This table covers 6 crystals that contain niobium. The columns give net spin moments per atom, calculated with optB88-vdW in VASP. The structures used here come from a relaxation with PBEsol. That step came first. The mean atomic mass comes from the formula, not from the calculations.

| crystal | net moment per atom (μB) | mean atomic mass (u) |
|---|---|---|
| NbCoCu (Imma) | 0.00 | 71.80 |
| NbCrCN (R3m) | 0.46 | 42.73 |
| BaNbMnP2 (I-4m2) | 0.34 | 69.42 |
| Nb2Co2CuAg (Pmma) | 0.13 | 79.18 |
| LiNbCoO4 (P4_322) | 0.43 | 31.82 |
| Ta2NbVO8 (Imm2) | 0.25 | 52.81 |

Where the mean atomic mass is higher, the net spin moment per atom is mostly smaller. NbCrCN does not follow this. Its mean atomic mass is higher than that of LiNbCoO4, 42.73 u against 31.82 u. Yet its net spin moment per atom is larger: 0.46 μB against 0.43 μB.

The mean net spin moment per atom is 0.19 μB for the 3 crystals that contain cobalt. It is 0.35 μB for the rest. NbCrCN has the largest net spin moment per atom in the table, 0.46 μB. The smallest net spin moment per atom belongs to NbCoCu, with 0.00 μB.